Calculations with LAK in VASP 6.6.1 supply the band gaps of the 8 crystals that contain sulfur gathered in the following table. Structural relaxation preceded these calculations and was done with PBE. Mean atomic masses are taken from the formula rather than from the calculations.

```json
[
  {"crystal": "TbS (rock salt)", "mean atomic mass (u)": 95, "band gap (eV)": 0.00},
  {"crystal": "Ba3Zr2Te3S4 (I4mm)", "mean atomic mass (u)": 92, "band gap (eV)": 0.00},
  {"crystal": "MgCd4TeS4 (I-4m2)", "mean atomic mass (u)": 73, "band gap (eV)": 1.24},
  {"crystal": "WS3 (P4/nmm)", "mean atomic mass (u)": 70, "band gap (eV)": 0.00},
  {"crystal": "TaInS2O2 (Cmmm)", "mean atomic mass (u)": 65, "band gap (eV)": 0.00},
  {"crystal": "Zr3HfS8 (P-4m2)", "mean atomic mass (u)": 59, "band gap (eV)": 1.41},
  {"crystal": "Be2CdHgS4 (P3m1)", "mean atomic mass (u)": 57, "band gap (eV)": 1.84},
  {"crystal": "HgSO4 (F-43m)", "mean atomic mass (u)": 49, "band gap (eV)": 2.14}
]
```

Crystals with a larger band gap mostly have a lower mean atomic mass. Against this tendency, MgCd4TeS4 has a larger band gap than TaInS2O2 (1.24 eV against 0.00 eV) but a higher mean atomic mass (73 u against 65 u).